The table below lists 6 crystals that contain potassium with their minimum optical phonon frequency, band gap and maximum zone-centre phonon frequency without LO shift. All values were calculated with PBEsol in VASP.

| crystal | structure | min. optical phonon at Γ (cm⁻¹) | band gap (eV) | max. phonon at Γ, no LO shift (cm⁻¹) |
|---|---|---|---|---|
| K5CuSb2 | R-3m | 37.00 | 0.84 | 242 |
| K5Sr2As3 | I4/mmm | 38.29 | 0.27 | 156 |
| KNi2Se2 | I4/mmm | 50.00 | 0.00 | 233 |
| KZn2Ga | F-43m | 73.06 | 0.00 | 204 |
| KLiTa2O6 | Pmm2 | 75.07 | 2.10 | 862 |
| K2MgO2 | Immm | 82.27 | 1.13 | 499 |

If you compare pairs of crystals, the one with the higher maximum zone-centre phonon frequency without LO shift mostly also has the larger band gap. An example that breaks the pattern: KNi2Se2 (maximum zone-centre phonon frequency without LO shift 233 cm⁻¹, band gap 0.00 eV) and K5Sr2As3 (maximum zone-centre phonon frequency without LO shift 156 cm⁻¹, band gap 0.27 eV). Although the maximum zone-centre phonon frequency without LO shift of KNi2Se2 is higher, its band gap is smaller.